Lattice parameter a, density of states near the Fermi level and density of crystals with the antifluorite structure from calculation

We calculated the lattice parameter a, density of states near the Fermi level and density of 6 crystals with the antifluorite structure with SCAN, using VASP 6.6.1, and collect the results in the table below. The mean atomic mass is determined by the composition and is therefore not an outcome of the calculations.

```
crystal  a (Å)  DOS within 0.2 eV of the Fermi level (states/eV per atom)  density (g/cm³)  mean atomic mass (u)
Ti2Pt     6.06                                                       0.86              8.7                    97
Hf2Co     6.08                                                       0.70             12.3                   139
Sn2Pb     7.39                                                       0.44              7.3                   148
Al2Ir     5.82                                                       0.39              8.3                    82
Al2Pt     5.86                                                       0.37              8.2                    83
Mg2Pb     6.85                                                       0.09              5.3                    85
```

Among the crystals considered, Sn2Pb has the largest lattice parameter a (7.39 Å), whereas Al2Ir has the smallest lattice parameter a (5.82 Å). For the majority of entries, a crystal whose lattice parameter a is larger than that of another also has a higher mean atomic mass. This trend is not without exceptions. Mg2Pb has a larger lattice parameter a than Ti2Pt (6.85 Å against 6.06 Å), yet its mean atomic mass is lower (85 u against 97 u). Ti2Pt and Hf2Co have nearly the same lattice parameter a (6.06 Å and 6.08 Å) but clearly different values of the mean atomic mass (97 u and 139 u).